Table of minimum direct gaps for crystals that contain silicon

PBEsol calculations in FLEUR give the minimum direct gaps shown below for 7 crystals that contain silicon. All crystal structures had been relaxed with r2SCAN before these calculations. The mean atomic mass is taken from the formula rather than computed.

| crystal | structure | minimum direct gap (eV) | mean atomic mass (u) |
|---|---|---|---|
| MgSiN2 | I-42d | 3.6 | 20.1 |
| Si3CO8 | C2/m | 3.2 | 18.7 |
| Si5Ge | P3m1 | 1.4 | 35.5 |
| Zn3SiGe2N6 | C2/m | 1.1 | 37.8 |
| Si7Ge | P-4m2 | 0.6 | 33.7 |
| SiSn | P6_3mc | 0.3 | 73.4 |
| Si7Sn | P-4m2 | 0.3 | 39.4 |

A higher mean atomic mass mostly goes with a smaller minimum direct gap. An exception: MgSiN2 has the higher mean atomic mass (20.1 u against 18.7 u for Si3CO8) but a larger minimum direct gap (3.6 eV against 3.2 eV).